**Summary of formation energy, mean nearest-neighbour distance and minimum direct gap for crystals that contain selenium**

Listed below are 10 crystals that contain selenium together with their formation energy, mean nearest-neighbour distance and minimum direct gap. Each value comes from a calculation with PBEsol in VASP.

\begin{tabular}{lrrrr}
\hline
crystal & structure & formation energy (eV/atom) & mean nearest-neighbour distance (Å) & minimum direct gap (eV) \\
\hline
Zn4SeS3 & Pmm2 & -0.7718 & 2.33 & 1.7 \\
MgZn4SeS4 & R3m & -0.8898 & 2.34 & 1.6 \\
ZnSe & zinc blende & -0.6661 & 2.44 & 1.2 \\
LiMg2AlSe4 & I-42m & -1.1346 & 2.46 & 2.7 \\
Zn5TeSe4 & I-4m2 & -0.5995 & 2.47 & 1.0 \\
Mg5TeSeS3 & Imm2 & -1.2313 & 2.51 & 2.0 \\
Mg5TeSe4 & Imm2 & -1.1279 & 2.59 & 1.8 \\
Mg7PbTe2Se6 & Amm2 & -0.9806 & 2.62 & 2.0 \\
Cd6Te3Se2S & Pm & -0.4611 & 2.65 & 0.4 \\
Ca5SeS4 & C2/m & -2.1691 & 2.82 & 2.5 \\
\hline
\end{tabular}

The minimum direct gap and the formation energy mostly move in opposite directions. A crystal with a larger minimum direct gap usually has a lower formation energy. One exception: Zn4SeS3 has a larger minimum direct gap than MgZn4SeS4 (1.7 eV against 1.6 eV), while the formation energy of Zn4SeS3 is higher (-0.7718 eV/atom against -0.8898 eV/atom). At the upper end of the formation energy values is Cd6Te3Se2S, with -0.4611 eV/atom. At the lower end is Ca5SeS4, with -2.1691 eV/atom.

Calculations of this kind do not show whether all of these crystals can be made, and some of them exist only on paper.